# Surface energy and work function of films that contain bismuth

The table below lists surface energy and work function for 20 films that contain bismuth, all calculated with PBEsol in Quantum ESPRESSO 7.5.

| crystal | crystal structure | film | surface energy (J/m²) | work function (eV) |
|---|---|---|---|---|
| LiBi(110) | P4/mmm | 9.4 Å | 0.500 | 3.826 |
| GaBi(001) | P4/nmm | 14.1 Å | 0.289 | 4.352 |
| Sr2Bi(100) | I4/mmm | 10.1 Å | 0.495 | 2.479 |
| Y2CoAgBi2(11-20) | R3m | 7.0 Å | 1.066 | 3.821 |
| La2Bi(100) | I4/mmm | 9.3 Å | 0.894 | 2.927 |
| Au3Bi(100) | Pmmn | 6.8 Å | 0.909 | 4.542 |
| Bi4Te2Se(11-20) | R-3m | 11.0 Å | 0.539 | 4.259 |
| Na3Bi(10-10) | P6_3/mmc | 9.4 Å | 0.589 | 3.108 |
| SnBi(001) | Cmce | 13.0 Å | 0.448 | 4.082 |
| Bi4Te3(11-20) | R-3m | 6.7 Å | 0.464 | 4.358 |
| CaBi2(001) | Cmcm | 11.3 Å | 0.647 | 3.829 |
| Sr4BiSb(100) | I4mm | 7.5 Å | 0.549 | 2.710 |
| Bi2SO2(100) | I4/mmm | 5.7 Å | 0.906 | 4.334 |
| GaRu2Bi(001) | P2_1 | 15.2 Å | 0.951 | 4.303 |
| Ga2InBiSb2(11-20) | P3m1 | 6.7 Å | 0.467 | 4.481 |
| BiSb3(11-20) | R3m | 4.4 Å | 0.335 | 4.381 |
| InBi(100) | P4/nmm | 14.7 Å | 0.520 | 4.122 |
| BaLiBi(11-20) | P-6m2 | 4.9 Å | 0.540 | 1.991 |
| La2BiO2(101) | I4/mmm | 3.9 Å | 0.791 | 3.127 |
| NiBi(10-10) | NiAs type | 10.7 Å | 0.870 | 4.192 |

Y2CoAgBi2(11-20) shows the highest surface energy in the table (1.066 J/m²), while GaBi(001) shows the lowest (0.289 J/m²). Across these crystals, surface energies and work functions vary without evident connection. La2Bi(100) and Bi2SO2(100) have nearly the same surface energy, 0.894 J/m² and 0.906 J/m², but clearly different work functions, 2.927 eV and 4.334 eV.